We run VASP 6.6.1 with PBEsol on 12 crystals that contain cadmium and report their calculated elastic constant C11 and longitudinal speed of sound in the table.

```
crystal,structure,C11 (GPa),longitudinal speed of sound (km/s)
LiCdSb,P6_3mc,70.67,3.353
NbCd3,Cu3Au type,163.44,4.463
Cd2SeS,R3m,83.93,3.866
Cd3HgSe4,P-43m,63.73,3.406
Cd2SnSe2S,I4mm,89.04,3.928
Cs2CdPbH6,Fm-3m,56.49,3.221
LaCdHg2,Heusler,89.63,2.933
Cd3Ni,Cu3Au type,120.83,3.823
CdPbS2,R-3m,106.32,3.919
CaCd2As2,P-3m1,110.00,4.105
K4CdAs2,R-3m,28.67,3.158
YCd3,Fm-3m,87.03,3.597
```

Crystals with a higher longitudinal speed of sound mostly have a higher elastic constant C11 as well. Cd3HgSe4 and LaCdHg2 run against this tendency: Cd3HgSe4 has the higher longitudinal speed of sound of the two (3.406 km/s against 2.933 km/s), yet its elastic constant C11, 63.73 GPa, is lower than that of LaCdHg2, 89.63 GPa. The elastic constant C11 reaches its maximum for NbCd3 (163.44 GPa) and its minimum for K4CdAs2 (28.67 GPa).